**Young's modulus and elastic constant C11 of crystals that contain carbon**

For 13 crystals that contain carbon, the table gives the Young's modulus and elastic constant C11 as SevenNet-l3i5 calculations in SevenNet 0.13.0 yield them.

```
crystal      structure  Young's modulus (GPa)  C11 (GPa)
Hf2Nb2CrC5         R3m                 377.65        455
Hf2Ti2CN3         R-3m                 363.31        434
Hf2TiCN2          P3m1                 332.63        414
ZrHfCN            P3m1                 308.70        411
CrMoC             P3m1                 205.58        386
ZrMoCN            P3m1                 201.62        367
GaW3C            Pm-3m                 136.13        350
Ti3Nb3Si2C4       P3m1                 251.02        326
NbSiC2             R3m                 179.65        309
NbAlWC           P-6m2                 178.42        242
Zr3SiC4          P-43m                 103.92        171
La6ZnSiC2       P4/mmm                  66.54        106
CdCS3             R-3c                  23.37         72
```

Crystals with a higher elastic constant C11 tend to have a higher Young's modulus as well. ZrMoCN and Ti3Nb3Si2C4 run against this trend: ZrMoCN has the higher elastic constant C11 (367 GPa against 326 GPa), yet its Young's modulus is lower, 201.62 GPa against 251.02 GPa. Of the crystals in the table, 4 contain hafnium. Their mean Young's modulus is 345.57 GPa, against 149.58 GPa for the remainder.